None of the values below were measured. The distance to the site's neighbours and substitution energy of these 12 gold-doped crystals that contain palladium were calculated with PBEsol in VASP.

| crystal | crystal structure | defect | mean distance to neighbours (Å) | substitution energy (eV) |
|---|---|---|---|---|
| TiPd2 | I4/mmm | Au-doped, cell of 27 atoms | 2.89 | -0.01 |
| Ti5Pd3Si8 | Pm | Au-doped, cell of 32 atoms | 2.65 | 1.57 |
| BaPd2 | cubic Laves | Au-doped, cell of 24 atoms | 2.80 | 0.00 |
| PdPtSi | C2/m | Au-doped, cell of 24 atoms | 2.71 | 1.21 |
| NaPd3 | I4/mmm | Au-doped, cell of 32 atoms | 2.81 | -0.46 |
| LaCu4Pd | R3m | Au-doped, cell of 24 atoms | 2.81 | 0.33 |
| PdTe | NiAs type | Au-doped, cell of 32 atoms | 2.85 | 0.86 |
| Co2PdPtSi4 | Pm | Au-doped, cell of 32 atoms | 2.62 | 1.71 |
| CoPdSi4 | P4/mmm | Au-doped, cell of 24 atoms | 2.54 | 1.40 |
| Pd6Si2Ge | P-62m | Au-doped, cell of 27 atoms | 2.78 | 0.76 |
| Al3Pd2 | C2/m | Au-doped, −1.5% biaxial strain in the (11-20) plane, cell of 30 atoms | 2.71 | 0.83 |
| Pd2Si | I4/mmm | Au-doped, +1.5% biaxial strain in the (001) plane, cell of 24 atoms | 2.71 | 1.07 |

Au-doped Co2PdPtSi4 tops the list for substitution energy with 1.71 eV, while Au-doped NaPd3 comes last with -0.46 eV. By and large, the larger the distance to the site's neighbours, the lower the substitution energy.

Au-doped PdTe and Au-doped BaPd2 go against this tendency. Au-doped PdTe has the larger distance to the site's neighbours (2.85 Å against 2.80 Å), yet its substitution energy is higher than that of Au-doped BaPd2: 0.86 eV compared with 0.00 eV. The 6 crystals that contain silicon have a mean substitution energy of 1.29 eV, the others one of 0.26 eV. Each defect is neutral, and its energy assumes that atoms are exchanged with the pure elements.